## Band gaps of crystals that contain bromine

The table lists band gaps for 12 crystals that contain bromine, calculated with HSE06@PBE in GPAW. The structures used here were relaxed with PBEsol in advance. The formula alone gives the mean atomic mass. It is not a calculated result.

| crystal | structure | band gap (eV) | mean atomic mass (u) |
|---|---|---|---|
| Li2BrCl | P4/mmm | 6.90 | 32 |
| Na5LiBr2Cl4 | C2 | 5.80 | 35 |
| K3Br2Cl | P-6m2 | 5.59 | 52 |
| LaBr3 | P6_3/m | 5.53 | 95 |
| Rb3NaBr4 | Pm-3m | 5.00 | 75 |
| Cd3BrCl3F2 | Fmm2 | 3.72 | 62 |
| K2IBrO6 | Cm | 3.41 | 38 |
| K3MoBr6 | Fm-3m | 3.18 | 69 |
| CdSbS2Br | C2/m | 2.32 | 76 |
| Ca2SbBr | P-6m2 | 1.96 | 70 |
| Ag5IBrCl3 | Imm2 | 1.91 | 85 |
| In2IBr | C2/m | 1.23 | 109 |

The band gap is largest for Li2BrCl (6.90 eV) and smallest for In2IBr (1.23 eV). A larger band gap tends to go with a lower mean atomic mass, with some exceptions. The trend does not hold for LaBr3 and K3MoBr6. LaBr3 has the larger band gap, 5.53 eV against 3.18 eV, but its mean atomic mass is higher, 95 u against 69 u. With band gap values of 5.59 eV and 5.53 eV, K3Br2Cl and LaBr3 are close, yet their mean atomic mass differs clearly: 52 u against 95 u.